Below you find the formation energy and minimum optical phonon frequency for 10 crystals that contain silicon. The numbers are calculated values. We used LDA in CP2K 2026.2.

```
crystal    structure  formation energy (eV/atom)  min. optical phonon at Γ (cm⁻¹)
Si5C7           Amm2                        0.73                          -171.01
SiSn2C         P-4m2                        0.71                            94.86
Si5Ge4C         Imm2                        0.15                            74.70
Si2Ge          I-4m2                        0.02                            99.47
SiGe5           Imm2                        0.01                            82.32
Si5Ge           Imm2                        0.01                           118.79
TiSiTe2         Pmm2                       -0.21                           -25.96
CoNi4Si10       I4/m                       -0.44                           186.02
CoSi2       fluorite                       -0.51                           342.20
TiSiS2          Pmm2                       -0.82                           121.06
```

The highest minimum optical phonon frequency belongs to CoSi2 (342.20 cm⁻¹). The lowest minimum optical phonon frequency belongs to Si5C7 (-171.01 cm⁻¹). In most cases a higher formation energy goes with a lower minimum optical phonon frequency. SiSn2C and TiSiTe2 break the pattern. SiSn2C has the higher formation energy, at 0.71 eV/atom against -0.21 eV/atom. Its minimum optical phonon frequency, 94.86 cm⁻¹, is higher than the -25.96 cm⁻¹ of TiSiTe2. The 3 crystals that contain carbon have a mean minimum optical phonon frequency of -0.48 cm⁻¹. For the others the mean is 131.99 cm⁻¹.

Look at the table of phonon frequencies. A negative value there stands for an imaginary frequency. An imaginary frequency means the structure is not stable in this form.